# Point defects in crystals that contain aluminium: maximum shift of a host atom and maximum gap near the Fermi level

Listed below are the maximum shift of a host atom and maximum gap near the Fermi level of 14 point defects in crystals that contain aluminium. All values were obtained from calculations with PBEsol in GPAW 26.7.0.

| crystal | crystal structure | defect | max. shift of a host atom (Å) | max. gap near the Fermi level (eV) |
|---|---|---|---|---|
| Al2S3 | R-3c | F interstitial, cell of 31 atoms | 0.587 | 2.01 |
| Al2TeSe | – | Se-on-Te antisite, sheet, cell of 36 atoms | 0.089 | 1.61 |
| NbAlO4 | I-4m2 | O interstitial, cell of 31 atoms | 0.215 | 1.61 |
| Al4Bi2O9 | Pbam | O vacancy (site 3 of 4), cell of 29 atoms | 0.413 | 1.50 |
| Al2Se3 | Cc | Se vacancy (site 2 of 3), cell of 29 atoms | 1.196 | 1.46 |
| AlIn2P3 | P3m1 | In vacancy (site 2 of 2), cell of 23 atoms | 0.309 | 1.08 |
| AlIn5P6 | Cm | In vacancy (site 2 of 5), cell of 23 atoms | 0.311 | 0.85 |
| AlP | I-4m2 | H interstitial, −2% biaxial strain in the (001) plane, cell of 33 atoms | 0.845 | 0.83 |
| AlAs | Imm2 | Al interstitial, −1.6% biaxial strain in the (110) plane, cell of 33 atoms | 0.186 | 0.71 |
| GaAlAs2 | Cm | Al vacancy (site 2 of 3), cell of 23 atoms | 0.204 | 0.59 |
| Al2InAsP2 | Imm2 | As-on-In antisite, cell of 30 atoms | 0.074 | 0.43 |
| Sc3Al2N5 | C2/m | N vacancy (site 1 of 3), cell of 29 atoms | 0.119 | 0.37 |
| Al2Ga3In2As7 | Cm | As vacancy (next to 2 Ga and 2 In), cell of 27 atoms | 0.913 | 0.33 |
| AlBP2 | P3m1 | B-on-Al antisite (site 1 of 3), cell of 48 atoms | 0.452 | 0.33 |

In this set, the maximum shift of a host atom is largest for the Se vacancy in Al2Se3 and smallest for the As-on-In antisite in Al2InAsP2, with values of 1.196 Å and 0.074 Å. No consistent connection is found between the maximum shift of a host atom and the maximum gap near the Fermi level of the crystals listed.